All entries in the table come from PBEsol calculations in the unnamed plane-wave code and give the minimum direct gap and formation energy of 13 crystals that contain oxygen.

```
crystal    structure  minimum direct gap (eV)  formation energy (eV/atom)
Sr2ScNbO6     P4/mmm                     0.91                       -3.15
ScAlO3           R3c                     4.86                       -3.32
SnSiO4         P-3m1                     1.86                       -1.87
MgCdO2          R-3m                     1.84                       -1.87
GaCuC2O6         R-3                     0.72                       -1.32
Na2HIO          Pnma                     3.39                       -1.36
MgZn4O5       I4/mmm                     2.46                       -1.64
Lu2C2O7         C2/m                     4.18                       -2.20
MgSiO3           R-3                     6.14                       -2.82
Li4GeCO6          C2                     4.33                       -1.91
WSiO5           I4mm                     1.73                       -2.24
ZrO2          P2_1/c                     3.64                       -3.52
Ba2ScNbO6     P4/mmm                     0.70                       -3.17
```

No clear trend connects minimum direct gap with formation energy in this set. Ba2ScNbO6 sits at the bottom of the minimum direct gap range with 0.70 eV, and MgSiO3 at the top with 6.14 eV.